For 6 crystals of space group R32, the density of states near the Fermi level and lattice parameter a were calculated with AM05 using SIESTA 5.4.2 and are given below.

```
crystal    DOS within 0.2 eV of the Fermi level (states/eV per atom)  a (Å)
Cu5Sn                                                            0.3  4.570
Au5Sn                                                            0.3  5.075
Ta5Mo3                                                           1.1  7.306
LiCuOs2O6                                                        0.6  5.143
Ag5Sn                                                            0.3  5.057
LiCuRu2O6                                                        0.7  5.112
```

Crystals with a higher density of states near the Fermi level tend to have a larger lattice parameter a as well. LiCuRu2O6 departs from this trend: its density of states near the Fermi level of 0.7 states/eV per atom exceeds the 0.6 states/eV per atom of LiCuOs2O6, yet its lattice parameter a of 5.112 Å is smaller than the 5.143 Å of LiCuOs2O6. The 3 crystals that contain tin have a mean density of states near the Fermi level of 0.3 states/eV per atom, the others one of 0.8 states/eV per atom.